### Volume per atom and density of crystals that contain titanium

This page collects 13 crystals that contain titanium together with their volume per atom and density, which we calculated with PBEsol using VASP. The mean atomic mass is included for reference and is fixed by the formula, not by any calculation.

| crystal | mean atomic mass (u) | volume per atom (Å³) | density (g/cm³) |
|---|---|---|---|
| TiB3 (I4/mmm) | 20.1 | 8.2 | 4.07 |
| TiH (zinc blende) | 24.4 | 9.9 | 4.10 |
| TiB (Cmcm) | 29.3 | 10.4 | 4.69 |
| Ti2CS (P6_3/mmc) | 35.0 | 12.1 | 4.80 |
| TiO2 (P6_3mc) | 26.6 | 12.2 | 3.63 |
| TiSi (Cmmm) | 38.0 | 14.1 | 4.47 |
| TiRh (P4/mmm) | 75.4 | 14.4 | 8.68 |
| TiSi (Pm) | 38.0 | 14.5 | 4.35 |
| Ti5Si (R32) | 44.6 | 15.7 | 4.72 |
| LiTi2P3 (P-3m1) | 32.6 | 15.8 | 3.44 |
| MgTiS3 (cubic perovskite) | 33.7 | 20.1 | 2.79 |
| TiSb2 (I4/mcm) | 97.1 | 21.0 | 7.69 |
| TiTe (R-3m) | 87.7 | 21.6 | 6.76 |

As a rule of thumb for this table, a higher mean atomic mass goes along with a higher density, though not in every case. The tendency does not hold for MgTiS3 and TiH. Although the mean atomic mass of MgTiS3 is higher (33.7 u against 24.4 u), its density is lower than that of TiH (2.79 g/cm³ against 4.10 g/cm³). Although the atoms of MgTiS3 are heavier, it is the less dense of the two because they take up more room, with a volume per atom of 20.1 Å³ against 9.9 Å³ for TiH. Since density is the mean atomic mass divided by the volume per atom, this explains the difference. The highest density in the table belongs to TiRh (8.68 g/cm³), and the lowest to MgTiS3 (2.79 g/cm³).